### The volume per atom and density of crystals of space group Pm

Each row of the table is one of 11 crystals of space group Pm. The volume per atom and density are given for each. The calculations used optB88-vdW and were run in CP2K.

```
crystal       volume per atom (Å³)  density (g/cm³)
CoPd3Si2Ge2                   15.3             7.87
GaIn3Se4                      29.4             5.16
Ta3WTe7Se                     27.2             8.65
NbW3Te6Se2                    26.5             8.19
TaPtTe2Se2                    25.8             8.45
Re3SnSe2S6                    20.3             7.00
ReWS4                         18.8             7.33
W2Mo2Te5S3                    24.3             7.36
AlGa3SbAs2P                   24.5             4.56
Ge2Sn2TeSe2S                  28.6             5.09
Ge3SnSe2S2                    24.8             4.67
```

In this table, knowing the density of a crystal tells you little about its volume per atom. The two are not clearly linked. The density follows from two numbers: the mean atomic mass and the volume per atom. Divide the first by the second. If they are in u and Å³, the factor 1.6605 converts the result to g/cm³.